Crystals of space group Fm-3m: band gaps

Using Quantum ESPRESSO with r2SCAN, the band gaps were calculated for 10 crystals of space group Fm-3m. The table below shows what came out. The atomic positions and cell shapes come from an earlier relaxation with PBEsol. The column with the mean atomic mass is different from the others, because it depends only on the formula and not on any calculation.

| crystal | band gap (eV) | mean atomic mass (u) |
|---|---|---|
| Mg2OsH6 | 3.78 | 27.2 |
| Sr2MnWO6 | 0.00 | 51.0 |
| Ca2FeH6 | 1.84 | 15.8 |
| Ba2ZnWO6 | 3.07 | 62.0 |
| SrLi3 | 0.00 | 27.1 |
| Cs2PdCl6 | 1.63 | 65.0 |
| Na2MnF6 | 3.28 | 23.9 |
| Cs2ScAgCl6 | 3.72 | 63.1 |
| Mn3Si | 0.00 | 48.2 |
| BaSrTi2O6 | 2.36 | 41.7 |

If we compare the mean atomic mass with the band gap, no clear pattern appears. Knowing one of them here does not tell us much about the other. Looking only at the mean atomic mass, we could hardly tell Mg2OsH6 (27.2 u) from SrLi3 (27.1 u). Their band gap, however, is clearly different, with 3.78 eV for Mg2OsH6 and 0.00 eV for SrLi3.